**Formation energy and maximum atomic spin moment of crystals of space group P6_3/mmc**

The table contains 19 crystals of space group P6_3/mmc. For each crystal it shows the formation energy and maximum atomic spin moment, calculated with PBE in VASP.

| crystal | formation energy (eV/atom) | max. spin moment of an atom (μB) |
|---|---|---|
| LaMn3As3 | −0.39 | 3.76 |
| SrMnO3 | −2.30 | 2.67 |
| Ca3VAl5 | −0.07 | 2.35 |
| La3Fe7Si2 | −0.16 | 2.27 |
| Zr2Fe3Ge | −0.46 | 1.71 |
| K5CoP2 | −0.18 | 1.62 |
| Hf2Fe3Si | −0.58 | 1.62 |
| KBa3Ru2O9 | −1.83 | 1.51 |
| VCrNi3Sb4 | −0.12 | 1.45 |
| Sr2In3Co | −0.20 | 1.18 |
| LaCoSb | −0.63 | 0.83 |
| HfTaMn4 | −0.21 | 0.04 |
| Ti2Mn3Si | −0.48 | 0.01 |
| Ta2NiP2 | −0.57 | 0.00 |
| Zr9NiMo4 | −0.14 | 0.00 |
| Hf2Mn3Ni | −0.30 | 0.00 |
| Hf2V3Ge | −0.28 | 0.00 |
| Hf9FeRu4 | −0.39 | 0.00 |
| Ni2SiGe2 | −0.23 | 0.00 |

Of all crystals in the table, Ca3VAl5 has the highest formation energy and SrMnO3 the lowest. Knowing the maximum atomic spin moment of a crystal in this table does not tell us much about its formation energy.